### Table of surface energy and minimum direct gap for films that contain indium

Calculations with r2SCAN in VASP give the surface energy and minimum direct gap for each of the 12 films that contain indium in the table.

| crystal | crystal structure | film | surface energy (J/m²) | minimum direct gap (eV) |
|---|---|---|---|---|
| NaInSe2(11-20) | R-3m | 7.9 Å | 0.335 | 2.313 |
| In2O3(0001) | R-3c | 7.3 Å | 1.291 | 2.086 |
| Ga2In3As5(11-20) | R3m | 4.2 Å | 0.466 | 2.061 |
| Sc2InN3(010) | Immm | 4.6 Å | 1.121 | 2.058 |
| AlInO3(11-20) | R3m | 9.7 Å | 1.474 | 1.922 |
| Ga3InSb2As2(11-20) | P3m1 | 4.3 Å | 0.358 | 1.722 |
| InSb(10-10) | wurtzite | 4.0 Å | 0.347 | 1.667 |
| AlGaIn2Sb4(010) | Cm | 4.5 Å | 0.421 | 1.640 |
| GaInSb2(100) | Pmn2_1 | 4.5 Å | 0.401 | 1.464 |
| ScInN2(11-20) | P3m1 | 5.3 Å | 1.660 | 1.423 |
| In3AsP2(100) | Imm2 | 6.3 Å | 0.709 | 1.266 |
| Ga2In3Sb2As3(11-20) | R3m | 8.6 Å | 0.466 | 1.099 |

Sorting the crystals by surface energy leaves the minimum direct gap without any clear order, so the two appear unrelated in this set. Among the crystals, 5 contain antimony. Their mean surface energy is 0.399 J/m², while the other crystals have a mean of 1.008 J/m². The highest surface energy belongs to ScInN2(11-20), at 1.660 J/m². The lowest surface energy belongs to NaInSe2(11-20), at 0.335 J/m².